Calculated volume per atom and density of crystals that contain boron

For 14 crystals that contain boron we ran PBE calculations in VASP. The table shows the resulting volume per atom and density. The mean atomic mass in the table is not a calculated result. It follows directly from the formula.

| crystal | structure | volume per atom (Å³) | density (g/cm³) | mean atomic mass (u) |
|---|---|---|---|---|
| BN | P2_1/m | 7.6 | 2.72 | 12 |
| B3As | P6/mmm | 10.2 | 4.36 | 27 |
| BO2 | P1 | 10.7 | 2.21 | 14 |
| NaB3 | Pmmn | 11.0 | 2.10 | 14 |
| ZrB2 | rutile | 14.7 | 4.26 | 38 |
| InB | R-3m | 15.7 | 6.65 | 63 |
| GeB2C3 | P6/mmm | 16.3 | 2.21 | 22 |
| B2Br | P6_222 | 16.5 | 3.41 | 34 |
| CePt3B | P4mm | 16.5 | 14.84 | 147 |
| Sc4BP3 | P4/mmm | 17.9 | 3.29 | 35 |
| InBSe2 | P-3m1 | 19.6 | 6.02 | 71 |
| SrB | R-3m | 21.7 | 3.77 | 49 |
| Sr3B2 | P6/mmm | 28.4 | 3.32 | 57 |
| Al4B2Te3 | P6/mmm | 39.0 | 2.43 | 57 |

If you compare pairs of crystals, the one with the higher mean atomic mass mostly also has the higher density. The tendency does not hold for Al4B2Te3 and B3As. The mean atomic mass of Al4B2Te3 is 57 u and that of B3As is 27 u, but the density of Al4B2Te3 (2.43 g/cm³) is lower than that of B3As (4.36 g/cm³). Al4B2Te3 is less dense than B3As even though its atoms are heavier. The reason is that they take up more room: 39.0 Å³ per atom against 10.2 Å³. Among these crystals, CePt3B has the highest density (14.84 g/cm³) and NaB3 the lowest (2.10 g/cm³).